### Computed values: longitudinal speed of sound and elastic constant C12 of crystals of space group P4/nmm that contain oxygen

Each row is one of 14 crystals of space group P4/nmm that contain oxygen. The longitudinal speed of sound and elastic constant C12 come from calculations with MACE-MPA-0. The program was MACE.

| crystal | longitudinal speed of sound (km/s) | C12 (GPa) |
|---|---|---|
| KLaHfO4 | 4.58 | 22 |
| NaLaSO | 4.80 | 32 |
| CeAsO | 4.83 | 43 |
| LiNdSO | 5.24 | 40 |
| KCeTiO4 | 5.46 | 41 |
| KLaZrO4 | 5.50 | 33 |
| KLaGeO4 | 5.72 | 72 |
| LaYH2O2 | 6.00 | 72 |
| TaPO5 | 6.13 | 53 |
| Zn3SiO5 | 6.52 | 102 |
| NbPO5 | 6.60 | 70 |
| WO3 | 6.71 | 199 |
| Li2ZrSiO5 | 7.64 | 39 |
| ZrSiO | 8.01 | 178 |

On the whole, a crystal with a higher longitudinal speed of sound also has a higher elastic constant C12. This is a tendency, not a law. Compare Li2ZrSiO5 and KLaGeO4. Li2ZrSiO5 has the higher longitudinal speed of sound, 7.64 km/s against 5.72 km/s. But its elastic constant C12, 39 GPa, is lower than the 72 GPa of KLaGeO4.

Calculations like these do not tell us whether every crystal here can be made. Some exist only on paper.